For 8 point defects in crystals that contain copper, we calculated the gap between filled and empty levels and maximum atomic spin moment with HSE06, using VASP. The results are collected in the table that follows. These calculations start from structures that had already been relaxed, using r2SCAN rather than the method applied here.

```
crystal     crystal structure                      defect  gap between filled and empty levels (eV)  max. spin moment of an atom (μB)
Ba2CuO2F                 R-3m  Mg-doped, cell of 42 atoms                                     0.841                               0.0
CuBC4N4                 P-43m  Al-doped, cell of 40 atoms                                     0.258                               0.2
Cu2O                    Pn-3m  As-doped, cell of 24 atoms                                     0.433                               0.5
GaCuSe2                 I-42d   W-doped, cell of 32 atoms                                     0.606                               0.7
InCuSe2                 I-42d   W-doped, cell of 40 atoms                                     0.000                               0.8
CuInS2                  I-42d  Ta-doped, cell of 32 atoms                                     0.152                               1.2
Cu2ZnSnSe4                I-4  Cr-doped, cell of 32 atoms                                     0.161                               4.1
Cu2ZnSnS4               I-42m  Mn-doped, cell of 32 atoms                                     0.000                               4.1
```

As a rule of thumb, the maximum atomic spin moment runs against the gap between filled and empty levels here. A crystal whose gap between filled and empty levels is larger mostly has a maximum atomic spin moment that is smaller. Compare Cr-doped Cu2ZnSnSe4 and W-doped InCuSe2: the gap between filled and empty levels is larger for Cr-doped Cu2ZnSnSe4 (0.161 eV, against 0.000 eV), while the maximum atomic spin moment is larger (4.1 μB, against 0.8 μB). A further exception appears with W-doped GaCuSe2 and Al-doped CuBC4N4. The gap between filled and empty levels of W-doped GaCuSe2 is larger, at 0.606 eV compared with 0.258 eV for Al-doped CuBC4N4, but its maximum atomic spin moment, 0.7 μB, is larger than that of Al-doped CuBC4N4, which is 0.2 μB.